Lattice parameter c and isotopically pure lattice thermal conductivity at 300 K computed for a set of crystals of space group Cmc2_1

Below are the calculated lattice parameter c and isotopically pure lattice thermal conductivity at 300 K of 10 crystals of space group Cmc2_1. The calculations used PET-OMat-S as implemented in UPET 0.3.1.

```
crystal   c (Å)  lattice thermal conductivity at 300 K, single isotopes (W/(m K))
Si2N2O    4.891                                                                72
Al2O3     4.982                                                                30
MgZn2O3   5.267                                                                26
Al3PN2    5.371                                                                58
Al3P2N    5.848                                                                51
MgZn2S3   6.357                                                                13
MgZn2Te3  7.260                                                                 8
Ag2SiTe3  7.280                                                                 1
Ag2GeTe3  7.399                                                                 1
Ag2SnTe3  7.573                                                                 1
```

Crystals with a higher isotopically pure lattice thermal conductivity at 300 K tend to have a smaller lattice parameter c, though not in every case. The tendency does not hold for Al3PN2 and Al2O3. Although the isotopically pure lattice thermal conductivity at 300 K of Al3PN2 is higher (58 W/(m K) compared with 30 W/(m K)), its lattice parameter c of 5.371 Å is larger than the 4.982 Å of Al2O3. Here, too, the tendency does not hold. For Al3P2N, the isotopically pure lattice thermal conductivity at 300 K is higher than for MgZn2O3 (51 W/(m K) and 26 W/(m K)), whereas the lattice parameter c is larger (5.848 Å and 5.267 Å). Averaged over the 3 crystals that contain nitrogen, the isotopically pure lattice thermal conductivity at 300 K is 60 W/(m K), while the remaining crystals average 11 W/(m K).